The table below lists the ionisation energy and band gap of 11 films with (100) faces, as calculated with PBE+D3 in GPAW. All structures were first relaxed with PBE, and the calculations were then performed on them.

```
crystal         crystal structure                    film  ionisation energy (eV)  band gap (eV)
CaCdF4(100)                  Pmmn                   3.9 Å                     7.4           4.07
ZnSnO3(100)                  C2/m                  10.4 Å                     6.7           1.61
Ga2InAsP2(100)                  –  8 Å, As at the surface                     5.1           1.27
CdSnO3(100)                  C2/m                  17.4 Å                     6.8           0.77
InCuSe2(100)               Pmn2_1                   6.2 Å                     4.8           0.67
Ga3As2P(100)                 Imm2                   4.0 Å                     5.4           1.71
BeO(100)                 P4_2/mnm                  11.6 Å                     6.9           5.74
Ga2O3(100)                   C2/m                   6.1 Å                     7.1           2.03
BAsO4(100)                    I-4                   6.9 Å                     6.6           3.32
SiO2(100)                  rutile                  10.6 Å                     8.6           4.61
MgH2(100)                  rutile                  13.5 Å                     6.1           3.39
```

As the ionisation energy increases, the band gap mostly increases too. Not every pair follows this pattern. For CdSnO3(100) the ionisation energy is 6.8 eV and for Ga3As2P(100) it is 5.4 eV, so CdSnO3(100) has the higher ionisation energy, yet the band gap of CdSnO3(100), 0.77 eV, is smaller than the 1.71 eV of Ga3As2P(100). A mean ionisation energy of 7.1 eV is found for the 6 crystals that contain oxygen, compared with 5.8 eV for the rest.